In this experiment 9 crystals that contain indium were calculated with PET-OMat-S in UPET 0.3.1, and their formation energy, density and maximum zone-centre phonon frequency without LO shift are set out below.

| crystal | structure | formation energy (eV/atom) | density (g/cm³) | max. phonon at Γ, no LO shift (cm⁻¹) |
|---|---|---|---|---|
| AlIn5Sb6 | Immm | 0.0901 | 6.577 | 206.2 |
| In3Cu2Sn | Amm2 | 0.0691 | 7.606 | 165.7 |
| Ga3In2BSb6 | Pmm2 | 0.0305 | 5.491 | 506.2 |
| In2CuAu4Sn | Pmm2 | −0.0992 | 12.095 | 151.2 |
| GaIn3SbAs3 | R3m | −0.2159 | 5.309 | 233.2 |
| InCuSe2 | R3m | −0.3933 | 5.519 | 218.0 |
| Sc4InBAs6 | P3m1 | −0.4584 | 4.201 | 533.6 |
| Sc5In2N7 | R-3m | −1.3203 | 5.484 | 617.0 |
| Cs2InSbBrCl5 | I4mm | −1.4981 | 3.331 | 227.8 |

- Of the crystals in the table, In2CuAu4Sn has the highest density, at 12.095 g/cm³, and Cs2InSbBrCl5 the lowest, at 3.331 g/cm³.
- The formation energy and the density broadly go together: crystals whose formation energy is higher mostly have a higher density.
- An exception is AlIn5Sb6: its formation energy is higher than that of In2CuAu4Sn (0.0901 eV/atom against −0.0992 eV/atom), yet its density is lower (6.577 g/cm³ against 12.095 g/cm³).
- Dividing the table by whether the crystals contain copper gives a mean density of 8.407 g/cm³ for the 3 that do and 5.066 g/cm³ for those that do not.